**Results for crystals of space group Pm-3m: longitudinal speed of sound and bulk modulus**

We ran r2SCAN+D3(BJ) calculations in GPAW for 6 crystals of space group Pm-3m. The table gives the resulting longitudinal speed of sound and bulk modulus for each of them.

```
crystal  longitudinal speed of sound (km/s)  bulk modulus (GPa)
K3NaH4                                 4.82                  17
KNa3H4                                 5.60                  22
Na4H3F                                 6.05                  32
Na4HF3                                 6.02                  48
SrB6                                   9.57                 156
CaB6                                  10.65                 158
```

Of all crystals here, K3NaH4 comes out with the lowest bulk modulus, 17 GPa. At the other end is CaB6, with 158 GPa. On the whole, a higher longitudinal speed of sound tends to come with a higher bulk modulus. This does not hold for Na4H3F and Na4HF3. The longitudinal speed of sound of Na4H3F is higher (6.05 km/s against 6.02 km/s), but its bulk modulus of 32 GPa is lower than the 48 GPa of Na4HF3.